## Table: effective hole mass, lattice parameter b and lattice parameter a for crystals of space group Imm2 that contain oxygen

For 8 crystals of space group Imm2 that contain oxygen we calculated the effective hole mass, lattice parameter b and lattice parameter a with LAK in VASP, and the results are in the table below.

```
crystal,hole mass (mₑ),b (Å),a (Å)
TiSnPb2O6,0.71,8.072,5.75
HfTiPb2O6,0.57,8.091,5.76
ZrTiPb2O6,0.58,8.119,5.80
Ti2SiGeO8,1.63,6.329,6.29
HfSiGeSnO8,1.65,6.549,6.44
SiGeSn2O8,1.44,6.499,6.45
Hf2SiGeO8,1.75,6.534,6.46
Zr2SiGeO8,1.80,6.569,6.48
```

The largest lattice parameter a in the table belongs to Zr2SiGeO8 (6.48 Å), the smallest lattice parameter a to TiSnPb2O6 (5.75 Å). There is a rough trend that the lattice parameter a is larger where the effective hole mass is larger. TiSnPb2O6 and HfTiPb2O6 do not follow this. The effective hole mass of TiSnPb2O6 is larger (0.71 mₑ versus 0.57 mₑ), but its lattice parameter a of 5.75 Å is smaller than the 5.76 Å of HfTiPb2O6.